Calculations with LDA in VASP gave the density of states near the Fermi level and work function of the 20 films that contain molybdenum listed here. The geometries used here came from an earlier relaxation with PBE.

| crystal | crystal structure | film | DOS within 0.2 eV of the Fermi level (states/eV per atom) | work function (eV) |
|---|---|---|---|---|
| NbWMo2(010) | Cmm2 | 9.1 Å | 0.818 | 4.84 |
| Ta3Mo2N5(11-20) | – | 7 Å, Mo at the surface | 0.652 | 4.79 |
| TiMoN2(10-10) | P-3m1 | 9.9 Å | 0.447 | 4.54 |
| RuMoN2(100) | Pnnm | 9.9 Å | 0.662 | 5.16 |
| Mo3B2(100) | P4/mbm | 12.0 Å | 0.563 | 4.74 |
| W2Mo3(100) | C2/m | 12.9 Å | 0.755 | 4.43 |
| Mo5Ge2C3(11-20) | – | 7 Å, Ge at the surface | 0.634 | 4.91 |
| HfMoN2(11-20) | P-6m2 | 5.5 Å | 0.259 | 3.92 |
| TiMoC(11-20) | P3m1 | 4.5 Å | 0.882 | 3.83 |
| MoSiGe(100) | I4mm | 8.2 Å | 0.662 | 4.98 |
| W2Mo(100) | C2/m | 19.1 Å | 0.763 | 4.34 |
| TaMoN2(10-10) | P-3m1 | 10.0 Å | 0.422 | 4.55 |
| MoSi2(001) | I4/mmm | 3.9 Å | 1.151 | 4.59 |
| TiMoSi2Ge2(110) | F222 | 6.3 Å | 0.672 | 4.51 |
| MoP(11-20) | WC type | 6.5 Å | 0.792 | 4.84 |
| Nb3W2Mo(11-20) | P3m1 | 9.1 Å | 0.886 | 4.75 |
| WMoSi2Ge2(110) | P4mm | 9.3 Å | 0.623 | 4.60 |
| MoB4(110) | Immm | 10.2 Å | 0.247 | 5.33 |
| WMo(001) | P2_1/m | 5.2 Å | 1.084 | 4.42 |
| TiMoSi2(100) | Pmn2_1 | 7.9 Å | 0.751 | 4.56 |

In these data, the work function did not follow the density of states near the Fermi level in any recognisable way. With a density of states near the Fermi level of 0.882 states/eV per atom, TiMoC(11-20) was close to Nb3W2Mo(11-20) (0.886 states/eV per atom), but its work function of 3.83 eV differed clearly from the 4.75 eV of Nb3W2Mo(11-20).